Table of minimum optical phonon frequency, minimum direct gap and lattice parameter a, calculated with rev-vdW-DF2 in Quantum ESPRESSO 7.5, covering 7 crystals of space group P-6m2.

```
crystal,min. optical phonon at Γ (cm⁻¹),minimum direct gap (eV),a (Å)
WMoS4,28.71,1.520,3.17
WMoSe2S2,25.46,1.111,3.23
CrWSe4,24.86,0.452,3.25
SiSnC2,-183.91,0.704,3.39
GeSnC2,-194.38,1.271,3.45
SnC,-184.33,0.893,3.60
Al2SeS,22.62,2.215,3.67
```

Range of minimum optical phonon frequency: from -194.38 cm⁻¹ for GeSnC2 up to 28.71 cm⁻¹ for WMoS4. Most crystals with a higher minimum optical phonon frequency have a smaller lattice parameter a, but the trend is not strict. Al2SeS goes against this: its minimum optical phonon frequency is higher than that of GeSnC2 (22.62 cm⁻¹ against -194.38 cm⁻¹), yet its lattice parameter a of 3.67 Å is larger than the 3.45 Å of GeSnC2. The 3 crystals that contain carbon have a mean minimum optical phonon frequency of -187.54 cm⁻¹, the others one of 25.41 cm⁻¹. Where the table shows a negative frequency, read it as imaginary. It indicates that the structure is unstable in this form.